The following table collects calculated lattice parameter b, volume per atom and band gap for 9 crystals of space group Cm that contain phosphorus. We obtain them with PBEsol+D3(BJ) in SIESTA 5.4.2.

| crystal | b (Å) | volume per atom (Å³) | band gap (eV) |
|---|---|---|---|
| AlGaInP3 | 3.94 | 21.66 | 1.42 |
| AlGa6As5P2 | 3.95 | 21.78 | 1.16 |
| Ga4SbAsP2 | 3.99 | 22.45 | 0.20 |
| In4BSb2P3 | 4.02 | 24.57 | 0.00 |
| AlGaIn4As5P | 4.16 | 25.37 | 0.34 |
| AlIn4SbAs5P | 4.19 | 26.75 | 0.17 |
| In7As3P4 | 4.20 | 26.16 | 0.38 |
| GaIn4Sb2P3 | 4.24 | 27.11 | 0.00 |
| AlIn4Sb2P3 | 4.24 | 27.10 | 0.00 |

In most cases, a crystal with a larger lattice parameter b also shows a larger volume per atom. Compare In7As3P4 with AlIn4SbAs5P: the lattice parameter b is 4.20 Å for In7As3P4 and 4.19 Å for AlIn4SbAs5P, while the volume per atom is 26.16 Å³ and 26.75 Å³. So the crystal with the larger lattice parameter b here has the smaller volume per atom.